**Table of volume per atom, elastic constant C44 and elastic constant C13 for crystals of four elements**

This table reports the volume per atom, elastic constant C44 and elastic constant C13 of 12 crystals of four elements, calculated with SevenNet-0 using SevenNet. Mean atomic masses were obtained from the formulas and are not outputs of the calculations.

| crystal | structure | volume per atom (Å³) | C44 (GPa) | mean atomic mass (u) | C13 (GPa) |
|---|---|---|---|---|---|
| AlGa3In2As6 | P3m1 | 25.7 | 16.0 | 76.28 | 30 |
| HfNbIn2Si2 | P-3m1 | 19.0 | 4.8 | 92.87 | 84 |
| NaAuC2N2 | R-3 | 18.6 | 6.6 | 45.33 | 22 |
| ZrCoNiSi2 | I-4m2 | 13.7 | 51.6 | 53.00 | 149 |
| LaAl2BiO6 | P-3m1 | 13.4 | 100.6 | 49.78 | 143 |
| Co3W3Si2Ge | P-6 | 13.1 | 80.9 | 95.24 | 229 |
| CaAl2SnO6 | R-3 | 12.7 | 33.6 | 30.87 | 44 |
| TaNbAg2O6 | R3 | 12.7 | 14.7 | 58.56 | 91 |
| BaSrGe2O6 | P4/mmm | 12.1 | 121.1 | 46.62 | 101 |
| GaCuSn2O6 | R3 | 11.8 | 35.6 | 46.67 | 89 |
| YTaGe2O8 | I-4 | 10.9 | 53.2 | 45.26 | 130 |
| ScAl2InO6 | R3 | 10.3 | 80.6 | 30.97 | 94 |

There is a general tendency for the elastic constant C44 to be higher where the elastic constant C13 is higher. Compared with BaSrGe2O6, ZrCoNiSi2 has a higher elastic constant C13 (149 GPa vs. 101 GPa) and still a lower elastic constant C44 (51.6 GPa vs. 121.1 GPa), contrary to the trend. A mean elastic constant C44 of 85.1 GPa is found for the 3 entries that contain germanium, while the remaining entries give 38.2 GPa. Of all entries, HfNbIn2Si2 has the lowest elastic constant C44 at 4.8 GPa, whereas BaSrGe2O6 reaches 121.1 GPa, the highest elastic constant C44 listed.